The following 8 crystals of two elements were calculated with LDA (VWN) in FLEUR MaX-R8.1, and the table gives their densities of states near the Fermi level. Geometry relaxation had been carried out with PBEsol and was not repeated here. The column of mean atomic mass is included for reference and is determined by composition alone.

```
crystal     structure  mean atomic mass (u)  DOS within 0.2 eV of the Fermi level (states/eV per atom)
NaPb3      Cu3Au type                 161.1                                                       0.51
AgPt          WC type                 151.5                                                       0.39
WSb2             Pnnm                 142.5                                                       0.81
MoSb          WC type                 108.9                                                       0.49
TaC           WC type                  96.5                                                       0.80
AlPd            P2_13                  66.7                                                       0.24
ZrN         NiAs type                  52.6                                                       0.30
Be2Ge    antifluorite                  30.2                                                       0.07
```

Of the crystals listed, WSb2 has the highest density of states near the Fermi level, at 0.81 states/eV per atom, and Be2Ge the lowest, at 0.07 states/eV per atom. Crystals with a higher density of states near the Fermi level tend to have a higher mean atomic mass as well, though not in every case. The tendency does not hold for TaC compared with AgPt. With a higher density of states near the Fermi level (0.80 states/eV per atom, against 0.39 states/eV per atom for AgPt), TaC has a lower mean atomic mass, 96.5 u against 151.5 u.